Maximum atomic spin moment and maximum gap near the Fermi level for point defects in crystals that contain germanium: calculated values

For 9 point defects in crystals that contain germanium, we calculated maximum atomic spin moment and maximum gap near the Fermi level with HSE06+D3(BJ) as implemented in VASP, and the results are collected below. Before these calculations, the crystal structures were relaxed with a different method, PBEsol.

| crystal | crystal structure | defect | max. spin moment of an atom (μB) | max. gap near the Fermi level (eV) |
|---|---|---|---|---|
| Ba4GeBr4 | P-43m | 25% S | 0.275 | 0.70 |
| Ba2GeTe2Se2 | P2_1/m | Bi-doped, cell of 28 atoms | 0.462 | 0.79 |
| Ge2SnN4 | Imma | 6.25% C | 0.308 | 0.94 |
| GeP | – | As-doped, sheet, cell of 36 atoms | 0.092 | 1.52 |
| Si5GeN8 | R-3m | C-doped, cell of 28 atoms | 0.355 | 1.61 |
| Ge3N4 | Fd-3m | C-doped, cell of 28 atoms | 0.304 | 1.63 |
| Si3Ge3N8 | Pm | Si vacancy (site 1 of 3), cell of 27 atoms | 0.700 | 1.82 |
| SiGe5N8 | F-43m | Ga-doped, cell of 28 atoms | 0.116 | 2.79 |
| Si2GeO6 | C2 | Al-doped, cell of 36 atoms | 0.255 | 5.85 |

There is no obvious pattern linking the maximum atomic spin moment to the maximum gap near the Fermi level in these results.